# A look at crystals of space group R-3m that contain carbon through their density, minimum direct gap and formation energy

Here are 9 crystals of space group R-3m that contain carbon, each with its density, minimum direct gap and formation energy as calculated by r2SCAN. The calculations were run in the unnamed code.

| crystal | density (g/cm³) | minimum direct gap (eV) | formation energy (eV/atom) |
|---|---|---|---|
| Ca3MgC4N8 | 2.3 | 4.32 | -0.9649 |
| SiC | 3.0 | 2.10 | 0.0265 |
| MgSn3C4N8 | 3.8 | 2.17 | -0.0052 |
| Ga4C3 | 6.1 | 1.47 | 0.4126 |
| CdCN2 | 4.8 | 2.79 | -0.0484 |
| Al4C3 | 3.0 | 2.40 | -0.2717 |
| B4C | 2.5 | 1.83 | -0.0711 |
| MgZn3C4N8 | 3.7 | 3.05 | -0.2876 |
| MgCN2 | 2.5 | 5.20 | -0.7817 |

- No crystal here exceeds Ga4C3 in formation energy, which reaches 0.4126 eV/atom, and none falls below Ca3MgC4N8, at -0.9649 eV/atom.
- Crystals with a higher formation energy tend to have a smaller minimum direct gap.
- Compare MgSn3C4N8 and B4C: the formation energy is higher for MgSn3C4N8 (-0.0052 eV/atom, against -0.0711 eV/atom), while the minimum direct gap is larger (2.17 eV, against 1.83 eV).